## Minimum direct gaps across crystals with the rock-salt structure

We calculated the minimum direct gaps of 16 crystals with the rock-salt structure with HSE06@PBE, using GPAW, and collected the results in the table below. Relaxation of the structures was done separately, with r2SCAN. No calculation was needed for the mean atomic mass. It is fixed by each formula.

| crystal | minimum direct gap (eV) | mean atomic mass (u) |
|---|---|---|
| LiF | 11.63 | 12.97 |
| MgO | 6.63 | 20.15 |
| MgS | 4.88 | 28.18 |
| KF | 8.39 | 29.05 |
| MgSe | 3.55 | 51.64 |
| KBr | 5.52 | 59.50 |
| LiI | 5.24 | 66.92 |
| CsH | 3.24 | 66.96 |
| BaO | 3.51 | 76.66 |
| CsCl | 6.21 | 84.18 |
| GeTe | 0.50 | 100.11 |
| BaSe | 3.07 | 108.15 |
| AgI | 3.27 | 117.39 |
| CsI | 4.81 | 129.91 |
| BaTe | 2.72 | 132.47 |
| PbSe | 0.69 | 143.09 |

The largest minimum direct gap belongs to LiF (11.63 eV), the smallest minimum direct gap to GeTe (0.50 eV). As a rule, a higher mean atomic mass comes with a smaller minimum direct gap here, with some exceptions.

CsCl and MgSe go against this. CsCl has the higher mean atomic mass (84.18 u against 51.64 u), yet its minimum direct gap is larger (6.21 eV against 3.55 eV). Along MgO 6.63 eV, MgS 4.88 eV, MgSe 3.55 eV, where only one element changes down its group, the minimum direct gap drops step by step.